Crystals that contain fluorine: density, effective hole mass and band gap

We look at 8 crystals that contain fluorine. Their density, effective hole mass and band gap were calculated with PBE. The code was VASP. The mean atomic mass is not a calculated result. It follows from the formula.

\begin{tabular}{lrrrrr}
\hline
crystal & structure & density (g/cm³) & hole mass (mₑ) & mean atomic mass (u) & band gap (eV) \\
\hline
LaLuY2N3F3 & Pm & 6.236 & 0.9 & 59.1 & 1.616 \\
Mg2AsF & R3m & 3.112 & 0.3 & 35.6 & 1.008 \\
Ag2ClF & P4/mmm & 5.937 & 0.7 & 67.5 & 0.337 \\
LiTlF4 & R-3m & 6.153 & 4.5 & 47.9 & 2.460 \\
RhF3 & R-3c & 5.349 & 2.7 & 40.0 & 0.768 \\
LiAgF2 & R-3m & 5.057 & 1.1 & 38.2 & 1.861 \\
SrMgF4 & P4/mmm & 3.848 & 2.1 & 31.3 & 5.627 \\
CsP4F13 & I-4 & 2.460 & 4.3 & 28.0 & 4.644 \\
\hline
\end{tabular}

SrMgF4 has the largest band gap, at 5.627 eV. Ag2ClF has the smallest, at 0.337 eV. As a rule, a larger band gap comes with a lower mean atomic mass. The rule is not strict. Compare LiTlF4 with Mg2AsF. LiTlF4 has the larger band gap: 2.460 eV against 1.008 eV. Its mean atomic mass is higher, though: 47.9 u against 35.6 u.